**Calculated mean nearest-neighbour distance and surface energy of films that contain phosphorus**

Calculations with PET-OMAD-S in UPET 0.3.1 gave the mean nearest-neighbour distance and surface energy shown below for 11 films that contain phosphorus.

```
crystal          crystal structure    film  mean nearest-neighbour distance (Å)  surface energy (J/m²)
BP(110)                zinc blende  14.4 Å                                1.935                   2.24
Mg3PN(100)                    Pnma   5.9 Å                                2.123                   1.05
In2PN(11-20)                  P3m1   5.7 Å                                2.208                   0.65
Al2GaIn2P5(010)                 Cm   6.0 Å                                2.377                   0.88
Al2In3P5(100)                I-4m2   4.0 Å                                2.399                   0.68
Ga2In3P5(100)                I-4m2   8.0 Å                                2.434                   0.74
NbP(11-20)                 WC type   4.9 Å                                2.474                   2.32
BaIr2P2(101)                I4/mmm   7.5 Å                                2.477                   1.02
TaNbAsP(010)                  Imm2   5.2 Å                                2.505                   2.66
In3As2P(11-20)                P3m1   6.4 Å                                2.580                   0.60
BiP(11-20)                     R3m   6.1 Å                                2.607                   0.75
```

Sorting by surface energy gives no clear ordering of the mean nearest-neighbour distance. The extremes of surface energy are 2.66 J/m² for TaNbAsP(010) and 0.60 J/m² for In3As2P(11-20).